### Computed c-axis product of resistivity and mean free path, elastic constant C44 and minimum optical phonon frequency for crystals that contain tantalum

For 9 crystals that contain tantalum, the c-axis product of resistivity and mean free path, elastic constant C44 and minimum optical phonon frequency were calculated with r2SCAN in the unnamed code. The results are given in the following table.

```
crystal   structure  c-axis product of resistivity and mean free path (×10⁻¹⁶ Ω m²)  C44 (GPa)  min. optical phonon at Γ (cm⁻¹)
TaNb         P4/nmm                                                             4.5      36.64                              103
Ta2PtW       P4/mmm                                                             9.4     107.61                               43
TaW2Mo       P4/mmm                                                            10.1     110.03                              150
TaCo2Rh      P4/mmm                                                            10.2     193.40                              139
TaSiC2        P-4m2                                                            15.1      77.37                              200
TaMo2C2N      P-3m1                                                            15.9     127.39                               70
TiTaMoP3       P3m1                                                            25.4     174.90                              137
Ta2VN3          P-6                                                            35.8     177.08                              153
TaW2C3        P-6m2                                                            44.6     222.34                              123
```

The largest c-axis product of resistivity and mean free path in the table belongs to TaW2C3 (44.6 ×10⁻¹⁶ Ω m²). The smallest belongs to TaNb (4.5 ×10⁻¹⁶ Ω m²). A tendency is apparent: where the c-axis product of resistivity and mean free path is larger, the elastic constant C44 is usually higher as well. One exception is TaSiC2, compared with TaW2Mo. Although the c-axis product of resistivity and mean free path of TaSiC2 is larger (15.1 ×10⁻¹⁶ Ω m² against 10.1 ×10⁻¹⁶ Ω m²), its elastic constant C44 (77.37 GPa) is lower than that of TaW2Mo (110.03 GPa). TaW2Mo and TaCo2Rh have almost equal c-axis products of resistivity and mean free path, 10.1 ×10⁻¹⁶ Ω m² and 10.2 ×10⁻¹⁶ Ω m². Their elastic constants C44, however, are clearly different: 110.03 GPa and 193.40 GPa.